Computed maximum zone-centre phonon frequency without LO shift, density, volume per atom and formation energy for crystals that contain barium

The table below lists the maximum zone-centre phonon frequency without LO shift, density, volume per atom and formation energy of 8 crystals that contain barium, all calculated with MACE-MPA-0 in MACE 0.3.16.

```
crystal       structure  max. phonon at Γ, no LO shift (cm⁻¹)  density (g/cm³)  volume per atom (Å³)  formation energy (eV/atom)
Ba2AuAs         Heusler                                  98.1            6.879                 32.98                       -0.94
BaGe5            P6/mmm                                 166.8            5.946                 23.29                       -0.16
Ba3HfGeO7          I4mm                                 618.0            7.010                 15.30                       -2.87
BaSrZr2O6        P4/mmm                                 751.4            5.538                 15.09                       -3.37
BaSrScNbO6           R3                                 765.5            5.422                 14.05                       -3.22
Ba2SrZrTi2O9       Cmmm                                 779.5            5.636                 13.62                       -3.27
BaZrGa2O6           R32                                 692.4            6.358                 12.12                       -2.40
BaNbAl2O6           R32                                 767.8            5.573                 11.33                       -2.65
```

Of all entries, Ba3HfGeO7 has the highest density at 7.010 g/cm³, and BaSrScNbO6 has the lowest density at 5.422 g/cm³. A higher maximum zone-centre phonon frequency without LO shift mostly comes with a lower density in this table, though not in every case. Exceptions exist. Take Ba2SrZrTi2O9: its maximum zone-centre phonon frequency without LO shift, 779.5 cm⁻¹, is higher than that of BaSrZr2O6, 751.4 cm⁻¹. Yet its density, 5.636 g/cm³, is higher than that of BaSrZr2O6, 5.538 g/cm³. Of the crystals listed, 3 contain strontium. Their mean density is 5.532 g/cm³, while the others have a mean of 6.353 g/cm³.